**Lattice parameter a and maximum atomic spin moment of crystals of space group P2_13**

Here we look at 15 crystals of space group P2_13. Their lattice parameter a and maximum atomic spin moment were calculated in VASP with PBE+U, and the table below shows the results.

```
crystal    a (Å)  max. spin moment of an atom (μB)
TlFeGeO4   8.159                              4.24
Na3CrO3    7.867                              2.87
Cs2KCrO3   9.049                              2.85
EuIrP      6.336                              6.71
NaCrSiO4   7.579                              2.86
TlFeSiO4   7.984                              4.27
NaCrAlO4   7.660                              1.95
EuPdSi     6.513                              6.73
EuRhP      6.320                              6.71
Cs2RbCoO3  9.115                              2.86
EuIrAs     6.550                              6.72
CsRb2CrO3  8.941                              2.84
Cs2RbFeO3  9.178                              4.08
MnSiO4     7.526                              3.36
CsMnBO3    7.375                              4.62
```

If you plot the maximum atomic spin moment against the lattice parameter a, most points follow a falling trend, so a larger lattice parameter a usually means a smaller maximum atomic spin moment. Not every pair follows the trend. Compare Cs2RbFeO3 and NaCrAlO4: the lattice parameter a is 9.178 Å for Cs2RbFeO3 and 7.660 Å for NaCrAlO4, while the maximum atomic spin moment is 4.08 μB and 1.95 μB, so here the maximum atomic spin moment is larger for the crystal whose lattice parameter a is larger. A further exception is TlFeGeO4. Its lattice parameter a of 8.159 Å is larger than that of NaCrSiO4, which has 7.579 Å, but its maximum atomic spin moment is larger, at 4.24 μB compared with 2.86 μB. The maximum atomic spin moment is largest for EuPdSi, at 6.73 μB, and smallest for NaCrAlO4, at 1.95 μB.